## Crystals of space group C2 that contain silver: mean nearest-neighbour distance, density and band gap

Each row gives one of 15 crystals of space group C2 that contain silver. The columns hold the mean nearest-neighbour distance, density and band gap, as calculated with PBE in VASP.

| crystal | mean nearest-neighbour distance (Å) | density (g/cm³) | band gap (eV) |
|---|---|---|---|
| In3Ag7 | 2.950 | 9.43 | 0.00 |
| In4AgAu3I4N4 | 2.326 | 7.10 | 0.00 |
| Ag6TeSI2 | 2.688 | 6.55 | 0.38 |
| In4Ag3AuI4N4 | 2.334 | 6.37 | 0.00 |
| Ag6TeSBr2 | 2.636 | 6.31 | 0.42 |
| Al8Ag2PtRu | 2.633 | 6.01 | 0.00 |
| Ag6TeSCl2 | 2.577 | 5.92 | 0.50 |
| AlIn3Ag4Te8 | 2.771 | 5.55 | 0.26 |
| Ag2P2Te5S | 2.504 | 5.41 | 0.00 |
| Al3InAg4Te8 | 2.708 | 5.29 | 0.73 |
| ZnAg2SiSe4 | 2.401 | 5.11 | 0.00 |
| Ga2Ag2TeS3 | 2.425 | 4.96 | 0.71 |
| Al2Ag2TeSe3 | 2.517 | 4.92 | 1.04 |
| Ag4SiCO6 | 1.685 | 4.84 | 0.74 |
| Ga2Ag2SeS3 | 2.394 | 4.80 | 0.75 |

A higher density usually goes with a smaller band gap here. This is a tendency, not a strict rule. Compare Ag6TeSBr2 with ZnAg2SiSe4. The density of Ag6TeSBr2 is higher, at 6.31 g/cm³ versus 5.11 g/cm³. Its band gap, at 0.42 eV versus 0.00 eV, is larger all the same. The calculations say nothing about whether these crystals can be made. Some have only been computed.